The density, elastic constant C13 and Debye temperature of crystals that contain selenium

None of the numbers below were measured. The density, elastic constant C13 and Debye temperature of these 12 crystals that contain selenium were calculated with LDA in SIESTA 5.4.2. Not all of these crystals are necessarily real. Calculations of this kind do not show which ones can be made, and a few exist only on paper.

```
crystal     structure  density (g/cm³)  C13 (GPa)  elastic Debye temperature (K)
Ge3SeS2         P-3m1             5.01         51                            397
MgHgSe2         P-4m2             5.91         49                            163
HgCdSe2        P4/mmm             8.76         46                            228
AlCd2AgSe4      I-42m             5.48         57                            193
NaAuSe       P6_3/mmc             7.70         23                            165
Be5SeS4         I-4m2             2.95         69                            661
MgSnSeC           R3m             4.53         25                            207
Cd2SeS          P-4m2             5.42         58                            199
LiAl2AgSe4        I-4             4.37         46                            235
NaLiSe         P4/nmm             2.91         19                            319
CdHgSeS          P3m1             6.73         51                            149
Mg2SeS           P3m1             2.75         42                            277
```

Knowing the density of a crystal here tells you little about its elastic constant C13. With 2.95 g/cm³ and 2.91 g/cm³, Be5SeS4 and NaLiSe are almost twins in density. Their elastic constant C13 is another matter: 69 GPa for Be5SeS4, 19 GPa for NaLiSe. The 5 crystals that contain sulfur have a mean elastic constant C13 of 54 GPa, compared with 38 GPa for the rest.